Calculated outward shift of the neighbours and maximum shift of a host atom for point defects in crystals that contain carbon

The table below lists the outward shift of the neighbours and maximum shift of a host atom of 16 point defects in crystals that contain carbon. All values were calculated with SevenNet-l3i5 in SevenNet.

```
crystal,crystal structure,defect,mean outward shift of neighbours (Å),max. shift of a host atom (Å)
PbCO4,I4_1md,"O vacancy (1-fold site), cell of 23 atoms",-0.59,0.81
ZrSiC2,R3m,"C-on-Si antisite, cell of 28 atoms",-0.36,0.45
Si7C,Amm2,"Si vacancy (site 2 of 5), cell of 31 atoms",-0.31,0.55
HfSiC2,P3m1,"C-on-Si antisite (site 2 of 3), cell of 36 atoms",-0.26,0.37
Re2C,P6_3/mmc,"C-on-Re antisite, cell of 24 atoms",0.00,0.08
CoCO3,R-3c,"O vacancy, cell of 39 atoms",0.01,0.09
Si5Ge3C2,C2,"Ge-on-Si antisite (site 2 of 3), cell of 30 atoms",0.04,0.06
NbC,rock salt,"Nb vacancy, cell of 53 atoms",0.05,0.05
Zr2HfCN2,P-3m1,"Zr vacancy, cell of 23 atoms",0.08,0.10
Ti3CN2,I4/mmm,"Ti vacancy (next to 4 C and 2 N), cell of 29 atoms",0.08,0.15
HfMoSi2C4,P3m1,"C vacancy (next to 1 Mo and 3 Si), cell of 31 atoms",0.09,0.36
Hf3TiC2N2,R3m,"Hf vacancy (site 1 of 3), cell of 31 atoms",0.10,0.12
Hf2TaC3,I4/mmm,"Ta vacancy, cell of 29 atoms",0.14,0.16
Si4SnC5,R3m,"Sn-on-Si antisite (site 1 of 4), cell of 40 atoms",0.18,0.26
GeC,P6_3mc,"Ge vacancy (site 2 of 2), cell of 31 atoms",0.34,0.39
In2CS,R3m,"In vacancy (4-fold site), cell of 27 atoms",0.46,0.46
```

The maximum shift of a host atom ranges from 0.05 Å for the Nb vacancy in NbC to 0.81 Å for the O vacancy in PbCO4. The maximum shift of a host atom does not follow the outward shift of the neighbours in any clear way across the crystals listed.